Elastic constant C44, bulk modulus and elastic constant C33 calculated for crystals that contain tin

All values of elastic constant C44, bulk modulus and elastic constant C33 in this table come from PET-OMAD-S calculations performed with UPET on 13 crystals that contain tin.

| crystal | C44 (GPa) | bulk modulus (GPa) | C33 (GPa) |
|---|---|---|---|
| Si3SnC4 (R3m) | 115.94 | 185.40 | 454 |
| CuPtSn2 (P-3m1) | 47.91 | 103.48 | 188 |
| Sn6SeS5 (P-3m1) | 47.05 | 59.89 | 74 |
| Mg3Sn3SeS5 (P3m1) | 46.39 | 63.90 | 113 |
| Cu4Ag2AuSn (P3m1) | 38.15 | 114.60 | 169 |
| Ge2Sn3C (I-4m2) | 34.02 | 67.97 | 96 |
| Si9Sn (R3m) | 33.85 | 79.63 | 155 |
| Ge3Sn5C2 (I-4m2) | 33.16 | 71.31 | 97 |
| Si2Ge3Sn2C (R3m) | 31.48 | 73.78 | 153 |
| Si6SnPb (R3m) | 29.97 | 68.08 | 122 |
| ZnPtSn2 (P-3m1) | 29.60 | 79.68 | 164 |
| SiSnS4 (I-4) | 19.79 | 18.89 | 33 |
| HgSnSe2 (P4/mmm) | 13.53 | 63.48 | 107 |

Among these crystals, Si3SnC4 has the highest bulk modulus, 185.40 GPa, and SiSnS4 the lowest bulk modulus, 18.89 GPa. In most cases, a higher elastic constant C33 goes together with a higher bulk modulus.

One deviation concerns Mg3Sn3SeS5 and Ge3Sn5C2, where the elastic constant C33 is higher for Mg3Sn3SeS5 (113 GPa, compared with 97 GPa for Ge3Sn5C2) but the bulk modulus of Mg3Sn3SeS5 (63.90 GPa) is lower than that of Ge3Sn5C2 (71.31 GPa). A further counterexample is given by HgSnSe2 relative to Ge2Sn3C. Here the higher elastic constant C33 belongs to HgSnSe2 (107 GPa vs. 96 GPa), and yet HgSnSe2 has a lower bulk modulus, 63.48 GPa as opposed to 67.97 GPa. The 3 crystals that contain sulfur have a mean bulk modulus of 47.56 GPa, compared with 90.74 GPa for the rest.